## Calculated values: c-axis thermal expansion coefficient at 300 K, lattice parameter c and bulk modulus of crystals of the CdI2 type

For 6 crystals of the CdI2 type I calculated c-axis thermal expansion coefficient at 300 K, lattice parameter c and bulk modulus with PBEsol. The runs were done in Quantum ESPRESSO, and the results are in the table.

| crystal | c-axis thermal expansion coefficient at 300 K (×10⁻⁶/K) | c (Å) | bulk modulus (GPa) |
|---|---|---|---|
| CuRu2 | 9 | 6.387 | 255.75 |
| PtRu2 | 5 | 6.637 | 316.39 |
| V2C | 3 | 4.478 | 237.64 |
| BaSi2 | 7 | 5.204 | 57.77 |
| IrRu2 | 6 | 6.572 | 360.34 |
| Ta2C | 4 | 4.919 | 272.98 |

Lattice parameter c tends to follow bulk modulus: the entries with a higher bulk modulus mostly show a larger lattice parameter c. The tendency breaks for V2C and BaSi2. Although the bulk modulus of V2C (237.64 GPa) is higher than that of BaSi2 (57.77 GPa), the lattice parameter c of V2C (4.478 Å) is smaller than that of BaSi2 (5.204 Å). Of all entries, IrRu2 has the highest bulk modulus, at 360.34 GPa. BaSi2 has the lowest, at 57.77 GPa. For the 3 entries that contain ruthenium, the average bulk modulus comes to 310.83 GPa, and for the remainder to 189.46 GPa.